Calculated values of surface energy and mean nearest-neighbour distance for films that contain oxygen

The following table collects the calculated surface energy and mean nearest-neighbour distance of 15 films that contain oxygen. The calculations were carried out in SevenNet at the SevenNet-0 level.

| crystal | crystal structure | film | surface energy (J/m²) | mean nearest-neighbour distance (Å) |
|---|---|---|---|---|
| ZrTiO4(001) | P2_1 | 10.3 Å | 2.0 | 1.9737 |
| Ge2N2O(010) | Cmc2_1 | 5.8 Å | 1.5 | 1.7687 |
| NbBO4(110) | I4_1/amd | 6.7 Å | 1.2 | 1.5855 |
| HfSiO4(110) | I4_1/amd | 7.0 Å | 1.2 | 1.7291 |
| HfO2(010) | Pnma | 8.2 Å | 1.1 | 2.0236 |
| ZrHfO4(001) | P2_1/c | 5.3 Å | 1.1 | 1.9761 |
| NaNiO2(100) | C2/m | 7.5 Å | 1.0 | 1.9949 |
| IrRuO4(010) | Cmmm | 12.6 Å | 1.0 | 1.9468 |
| HfGeO4(001) | I4_1/a | 10.4 Å | 0.9 | 1.8488 |
| SiGeO4(010) | Cmmm | 12.3 Å | 0.9 | 1.8142 |
| HfSnO4(110) | C2/m | 11.3 Å | 0.8 | 2.0286 |
| TiO2(010) | Pbcn | 8.1 Å | 0.7 | 1.8469 |
| YO(001) | rock salt | 7.2 Å | 0.7 | 2.4080 |
| ZrSiO4(100) | I-4m2 | 3.7 Å | 0.5 | 1.7857 |
| TiVO4(010) | Cmmm | 6.6 Å | 0.3 | 1.8542 |

Of all crystals listed, ZrTiO4(001) has the highest surface energy (2.0 J/m²) and TiVO4(010) the lowest (0.3 J/m²). For the crystals in the table, the mean nearest-neighbour distance does not follow the surface energy in any evident way.